Here are 14 crystals that contain oxygen. We calculated their band gap and maximum zone-centre phonon frequency without LO shift with PBE, using VASP.

```
crystal            band gap (eV)  max. phonon at Γ, no LO shift (cm⁻¹)
SnSiO4 (P6_3)               2.95                                  1105
BSbO4 (P3_121)              2.25                                  1009
VAlO4 (I-4m2)               0.56                                   714
TiPbTeO2 (P4/mmm)           0.00                                   337
Zr3HfO8 (P2)                4.28                                   748
SnSiO4 (F-43m)              2.77                                  1061
InBO3 (R-3c)                2.63                                  1195
MgZnO2 (P-4m2)              1.89                                   517
Sr2ZrTiO6 (I4/m)            2.60                                   782
Li2NbVO6 (R-3)              1.31                                   839
Ga2Ge2O7 (Fd-3m)            0.79                                   830
NaRuO2 (R-3m)               0.00                                   484
Ga2CO (R3m)                 0.00                                   641
ZnO (zinc blende)           0.63                                   359
```

The band gap of InBO3 is 2.63 eV. For Sr2ZrTiO6 it's 2.60 eV. Almost the same. But the maximum zone-centre phonon frequency without LO shift is 1195 cm⁻¹ for one and 782 cm⁻¹ for the other. Now compare the band gap with the maximum zone-centre phonon frequency without LO shift. A larger band gap mostly comes with a higher maximum zone-centre phonon frequency without LO shift. But look at Zr3HfO8 and BSbO4. Zr3HfO8 has the larger band gap, 4.28 eV against 2.25 eV. Yet its maximum zone-centre phonon frequency without LO shift is lower: 748 cm⁻¹ against 1009 cm⁻¹. Another exception is ZnO and Ga2CO. Of the two, ZnO has the larger band gap, 0.63 eV to 0.00 eV. Yet the maximum zone-centre phonon frequency without LO shift of ZnO is lower, 359 cm⁻¹ to 641 cm⁻¹.

PBE band gaps are usually smaller than measured. So read these numbers with that in mind.